**Band gaps of crystals that contain bismuth from calculation**

Calculations with HISS in the unnamed plane-wave code supplied the band gaps shown here for 9 crystals that contain bismuth. Relaxation of the structures had been done with r2SCAN+D3(BJ) ahead of these runs. The mean atomic mass needs no calculation beyond the formula itself.

| crystal | mean atomic mass (u) | band gap (eV) |
|---|---|---|
| Bi2Te3 (R-3m) | 160.2 | 0.98 |
| Bi4Te4SeS (P2/m) | 145.7 | 0.89 |
| Bi2TeSe2 (R3m) | 140.7 | 0.93 |
| BiSbTeSe2 (Cm) | 123.3 | 0.70 |
| Bi2Se2S (R-3m) | 121.6 | 0.99 |
| Bi3SbSe4S2 (Pm) | 112.9 | 0.87 |
| BiSbSe2S (P2/m) | 104.1 | 0.66 |
| BiSb3Se4S2 (Pm) | 95.4 | 0.76 |
| Cu2Bi2SeSO2 (P4mm) | 86.0 | 1.65 |

Sorted by mean atomic mass, the crystals fall in no recognizable order of band gap. Cu2Bi2SeSO2 has the largest band gap in the table, at 1.65 eV, and BiSbSe2S the smallest, at 0.66 eV. Of the entries, 4 contain antimony. Their mean band gap is 0.75 eV, against 1.09 eV for the remainder.